**Table of Fermi velocity, maximum atomic spin moment and degree of spin polarisation near the Fermi level for crystals that contain nickel**

r2SCAN calculations in VASP 6.6.1 gave the Fermi velocity, maximum atomic spin moment and degree of spin polarisation near the Fermi level listed here for 8 crystals that contain nickel. The geometries used here were relaxed with PBEsol beforehand. Mean atomic masses come from the formulas, not from the calculations.

<table>
<tr><th>crystal</th><th>mean Fermi velocity (×10⁵ m/s)</th><th>max. spin moment of an atom (μB)</th><th>degree of spin polarisation (%)</th><th>mean atomic mass (u)</th></tr>
<tr><td>MnNi2Ge (Heusler)</td><td>5.128</td><td>3.7</td><td>21</td><td>61</td></tr>
<tr><td>MnAlNi2 (Heusler)</td><td>4.577</td><td>3.7</td><td>47</td><td>50</td></tr>
<tr><td>FeNiPt2 (P4/mmm)</td><td>4.338</td><td>3.4</td><td>53</td><td>126</td></tr>
<tr><td>Co3Ni (Cu3Au type)</td><td>3.665</td><td>1.9</td><td>69</td><td>59</td></tr>
<tr><td>NiAg2Rh (P4/mmm)</td><td>3.417</td><td>0.9</td><td>65</td><td>94</td></tr>
<tr><td>AlCoNiIr (Pmmm)</td><td>3.302</td><td>1.8</td><td>44</td><td>84</td></tr>
<tr><td>CoNiPtRu (Pmm2)</td><td>3.006</td><td>1.8</td><td>9</td><td>103</td></tr>
<tr><td>AlCoNiRu (F-43m)</td><td>2.501</td><td>1.5</td><td>39</td><td>61</td></tr>
</table>

Of all entries, Co3Ni has the highest degree of spin polarisation near the Fermi level (69 %) and CoNiPtRu the lowest degree of spin polarisation near the Fermi level (9 %). The degree of spin polarisation near the Fermi level says little about the Fermi velocity in this set of crystals.